### Crystals that contain titanium: volume per atom and minimum direct gap from calculation

VASP calculations at the PBE level supplied the volume per atom and minimum direct gap of the 11 crystals that contain titanium collected here. Mean atomic masses are fixed by the formula alone and are not outputs of the calculations.

| crystal | structure | mean atomic mass (u) | volume per atom (Å³) | minimum direct gap (eV) |
|---|---|---|---|---|
| Ti3N2O3 | Cm | 27 | 11.62 | 1.72 |
| TiGeO3 | R-3 | 34 | 15.67 | 1.81 |
| ZrTiO4 | P2_1 | 34 | 10.98 | 2.71 |
| Li2TiWO6 | R3 | 34 | 10.34 | 2.98 |
| KLaTi2O6 | I-42m | 37 | 12.14 | 1.91 |
| NaLaZrTiO6 | P2/m | 40 | 12.87 | 2.35 |
| HfTiO4 | Pnc2 | 48 | 11.51 | 3.10 |
| ZrHf2TiO8 | P2 | 52 | 13.64 | 2.98 |
| La2TiSnO6 | R-3 | 54 | 14.85 | 1.38 |
| Hf3TiO8 | P-43m | 59 | 10.86 | 3.43 |
| Hf2TiPb3O9 | P4/mmm | 78 | 13.75 | 1.74 |

Of all the crystals listed, Hf3TiO8 has the largest minimum direct gap (3.43 eV) and La2TiSnO6 the smallest minimum direct gap (1.38 eV). In most rows, minimum direct gap and volume per atom pull in opposite directions: a larger minimum direct gap usually comes with a smaller volume per atom.

ZrHf2TiO8 and Ti3N2O3 do not fit the pattern. The minimum direct gap of ZrHf2TiO8, 2.98 eV, is larger than that of Ti3N2O3, 1.72 eV, but its volume per atom is larger: 13.64 Å³ versus 11.62 Å³. The 4 crystals that contain hafnium have a mean minimum direct gap of 2.81 eV, against 2.12 eV for the rest.

A calculation can describe a crystal without showing that it can be made. Some of the crystals here exist only on paper.